## Table of volume per atom and formation energy for crystals that contain tungsten

Below are the volume per atom and formation energy of 14 crystals that contain tungsten. They were calculated, not measured. The method was LAK, and the program was VASP 6.6.1. The mean atomic mass is not a result of the calculations. It follows from the formula.

```json
[
  {"crystal": "WPbO4 (I4_1/a)", "volume per atom (Å³)": 15.37, "formation energy (eV/atom)": -2.26, "mean atomic mass (u)": 76},
  {"crystal": "Ta3WN2 (Imm2)", "volume per atom (Å³)": 13.18, "formation energy (eV/atom)": -0.70, "mean atomic mass (u)": 126},
  {"crystal": "Li2WSnO6 (R3)", "volume per atom (Å³)": 10.54, "formation energy (eV/atom)": -2.30, "mean atomic mass (u)": 41},
  {"crystal": "Co2WMo (Cmmm)", "volume per atom (Å³)": 13.32, "formation energy (eV/atom)": 0.36, "mean atomic mass (u)": 99},
  {"crystal": "TaWN (P3m1)", "volume per atom (Å³)": 13.04, "formation energy (eV/atom)": -0.28, "mean atomic mass (u)": 126},
  {"crystal": "VWCS (R3m)", "volume per atom (Å³)": 12.81, "formation energy (eV/atom)": -0.31, "mean atomic mass (u)": 70},
  {"crystal": "V2WP3 (P-62c)", "volume per atom (Å³)": 13.96, "formation energy (eV/atom)": -0.66, "mean atomic mass (u)": 63},
  {"crystal": "HfWO4 (P4/mmm)", "volume per atom (Å³)": 10.46, "formation energy (eV/atom)": -2.70, "mean atomic mass (u)": 71},
  {"crystal": "IrW7 (Pm-3)", "volume per atom (Å³)": 16.30, "formation energy (eV/atom)": 0.04, "mean atomic mass (u)": 185},
  {"crystal": "TaNbW2 (F-43m)", "volume per atom (Å³)": 17.37, "formation energy (eV/atom)": -0.02, "mean atomic mass (u)": 160},
  {"crystal": "WO3 (ReO3 type)", "volume per atom (Å³)": 13.89, "formation energy (eV/atom)": -2.37, "mean atomic mass (u)": 58},
  {"crystal": "TaWSi2Ge2 (Cmmm)", "volume per atom (Å³)": 14.98, "formation energy (eV/atom)": -0.05, "mean atomic mass (u)": 94},
  {"crystal": "K2WSnO6 (Fm-3m)", "volume per atom (Å³)": 12.81, "formation energy (eV/atom)": -2.27, "mean atomic mass (u)": 48},
  {"crystal": "Cu2WSnO6 (R-3)", "volume per atom (Å³)": 11.22, "formation energy (eV/atom)": -1.65, "mean atomic mass (u)": 53}
]
```

Crystals with a higher mean atomic mass mostly have a higher formation energy as well. Compare HfWO4 with Cu2WSnO6. HfWO4 has the higher mean atomic mass of the two, 71 u against 53 u. Its formation energy is still lower, −2.70 eV/atom against −1.65 eV/atom. This pair is an exception.

A further counterexample is WPbO4 compared with V2WP3. The mean atomic mass of WPbO4 is 76 u. The mean atomic mass of V2WP3 is 63 u. Even so, the formation energy of WPbO4 is lower: −2.26 eV/atom for WPbO4 against −0.66 eV/atom for V2WP3. Co2WMo has the highest formation energy of the table, 0.36 eV/atom. HfWO4 has the lowest, −2.70 eV/atom. Compare VWCS with HfWO4. Their mean atomic masses nearly match, 70 u against 71 u. Their formation energies, −0.31 eV/atom and −2.70 eV/atom, are clearly apart.